Crystals of three elements: densities

Calculations with PBE in the unnamed code give the densities for the 14 crystals of three elements in the table below. Unlike the other columns, the mean atomic mass needs no calculation of this kind, since the formula alone fixes it.

```
crystal   structure  density (g/cm³)  mean atomic mass (u)
HfTa4F       I4/mmm           12.108                 153.5
MgHf2O       P6/mmm            7.707                  99.3
Ge2BiO2        P6mm            7.462                  77.2
MnCo2N2       P-3m1            7.287                  40.2
HfTi5N6       P-3m1            6.971                  41.8
BeTe6Br       Fm-3m            6.694                 106.8
ZnCd3O4       P-43m            6.204                  58.3
Zn2CdO3      P6_3mc            5.875                  48.5
Be3TeSe2     P6/mmm            5.232                  52.1
MnFe2F2      I4/mmm            5.149                  40.9
ScZrF4       P4/mmm            4.649                  35.4
ZnBe4Te          P3            4.321                  38.2
CsB3H2         R-3m            3.482                  27.9
Na4BI          Immm            2.162                  38.3
```

There is a tendency for the mean atomic mass and the density to rise together: crystals with a higher mean atomic mass usually have a higher density. Be3TeSe2 and MnCo2N2 go against the tendency. Although the mean atomic mass of Be3TeSe2 is higher (52.1 u versus 40.2 u), its density is lower than that of MnCo2N2 (5.232 g/cm³ versus 7.287 g/cm³). Although the atoms of Be3TeSe2 are heavier, it is the less dense of the two. The reason is that they take up more room: 16.5 Å³ per atom against 9.2 Å³ for MnCo2N2.